**Crystals that contain hydrogen, calculated density and effective electron mass**

We ran rVV10 calculations in the unnamed plane-wave code for 15 crystals that contain hydrogen and report their density and effective electron mass in the following table.

```
crystal	structure	density (g/cm³)	electron mass (mₑ)
H15C14SO	P-1	1.35	1.9
H11C16N3	P-1	1.43	5.4
TeH4CN2	P2_12_12	2.55	1.2
H2C5S2N2	P2_1/c	1.83	3.4
H27C17S	P-1	1.21	4.1
HgH6C2	P2_1/c	4.01	0.9
Te4H6C13	P-1	3.04	2.0
H3CF	P2_1/c	1.29	1.1
TeH4CN2	Pnma	2.60	1.1
SiH9C3Cl	P2_1/m	1.21	0.5
H2SeC10O2F4	P-1	2.30	1.1
SiH22C16Br6N2F2	P-1	2.26	2.2
H4C8N	P-1	1.44	2.2
H4SeCN2	P2_12_12	2.17	1.2
RbKAl2H8	Cmmm	2.13	0.4
```

The mean density is 2.73 g/cm³ among the 3 crystals that contain tellurium and 1.89 g/cm³ among all others. The density does not follow the effective electron mass in any clear way in this set.